The table lists the effective hole mass and band gap of 11 crystals that contain sodium, calculated with PBE+D3(BJ) in SIESTA. The column of mean atomic mass is derived from the formula alone.

| crystal | mean atomic mass (u) | hole mass (mₑ) | band gap (eV) |
|---|---|---|---|
| Na2BeSiO4 (Pc) | 18 | 3.32 | 4.735 |
| NaPF4 (Cmcm) | 22 | 3.04 | 3.701 |
| NaAgO (I4/mmm) | 49 | 2.71 | 1.192 |
| Na2Zn2SeC (P4mm) | 45 | 1.03 | 0.845 |
| Na3LiBr4 (Pm-3m) | 49 | 0.94 | 4.473 |
| Na2Te (antifluorite) | 58 | 0.65 | 2.284 |
| Na2Te3 (Cmce) | 86 | 0.41 | 0.384 |
| Ba2NaLiP2 (P-62m) | 61 | 0.30 | 0.782 |
| Ba2NaLiAs2 (P-62m) | 76 | 0.26 | 0.754 |
| Ba2NaLiSb2 (P-62m) | 91 | 0.21 | 0.736 |
| Ba2NaLiBi2 (P-62m) | 120 | 0.15 | 0.525 |

The effective hole mass spans from 0.15 mₑ for Ba2NaLiBi2 to 3.32 mₑ for Na2BeSiO4. Crystals with a higher mean atomic mass tend to have a smaller effective hole mass. NaAgO departs from this trend: its mean atomic mass of 49 u exceeds the 45 u of Na2Zn2SeC, yet its effective hole mass of 2.71 mₑ is larger than the 1.03 mₑ of Na2Zn2SeC. The mean effective hole mass is 0.23 mₑ among the 4 crystals that contain barium and 1.73 mₑ among the others. The effective hole mass drops steadily as one element descends its group: Ba2NaLiP2 0.30 mₑ, Ba2NaLiAs2 0.26 mₑ, Ba2NaLiSb2 0.21 mₑ, Ba2NaLiBi2 0.15 mₑ.